For 7 crystals of three elements, we calculated the formation energies with PBEsol in Quantum ESPRESSO 7.5, and the results are gathered in the table below. We should keep in mind that the mean atomic mass comes from the formula alone, not from the calculations.

| crystal | structure | mean atomic mass (u) | formation energy (eV/atom) |
|---|---|---|---|
| Zr3CN2 | I4/mmm | 52 | -1.6612 |
| Zr3C2N | P6_322 | 52 | -1.1364 |
| YScN2 | Cm | 40 | -1.9360 |
| Ti5C2N3 | R-3m | 31 | -1.5634 |
| Zn5Te2S3 | R3m | 68 | -0.5775 |
| Co2Rh2Ru | I4/mmm | 85 | 0.0627 |
| HfTi3Mn4 | Fmmm | 68 | -0.2146 |

The highest formation energy in the table belongs to Co2Rh2Ru (0.0627 eV/atom). The lowest formation energy belongs to YScN2 (-1.9360 eV/atom). There is a general tendency for the formation energy to be higher in crystals whose mean atomic mass is higher.

An exception appears with Zr3CN2 and Ti5C2N3. The formation energy of Zr3CN2 is lower (-1.6612 eV/atom, against -1.5634 eV/atom for Ti5C2N3), even though Zr3CN2 has the higher mean atomic mass (52 u, against 31 u). The 4 crystals that contain nitrogen have a mean formation energy of -1.5742 eV/atom, while the others have a mean of -0.2431 eV/atom.